Below are basal-plane lattice thermal conductivity at 300 K, formation energy and minimum optical phonon frequency of 11 crystals of four elements. We calculated them with the unnamed code at the r2SCAN level.

| crystal | basal-plane lattice thermal conductivity at 300 K (W/(m K)) | formation energy (eV/atom) | min. optical phonon at Γ (cm⁻¹) |
|---|---|---|---|
| HfTiGe2O8 (I-4) | 7 | -2.629 | 151 |
| GaIn3Cd2O8 (R-3m) | 13 | -1.723 | 90 |
| YSc2In2N5 (R-3m) | 10 | -1.207 | 83 |
| Mg2Zn2CdTe5 (I-4m2) | 8 | -0.747 | 34 |
| Al2GaIn2N5 (R3m) | 79 | -0.698 | 61 |
| In2CuAsS2 (I-4m2) | 7 | -0.536 | 49 |
| GaCuHg2Se4 (I-4) | 1 | -0.415 | 29 |
| In4SbAsP2 (I-42m) | 18 | -0.316 | 56 |
| In6Sb2AsP3 (P3m1) | 13 | -0.282 | 26 |
| Ga2In4Sb3As3 (P3m1) | 11 | -0.268 | 26 |
| ZnCu2GeTe4 (I-4) | 10 | -0.231 | 57 |

The highest basal-plane lattice thermal conductivity at 300 K in the table belongs to Al2GaIn2N5, at 79 W/(m K). The lowest belongs to GaCuHg2Se4, at 1 W/(m K). Sorting by formation energy does not bring any clear order into the basal-plane lattice thermal conductivity at 300 K.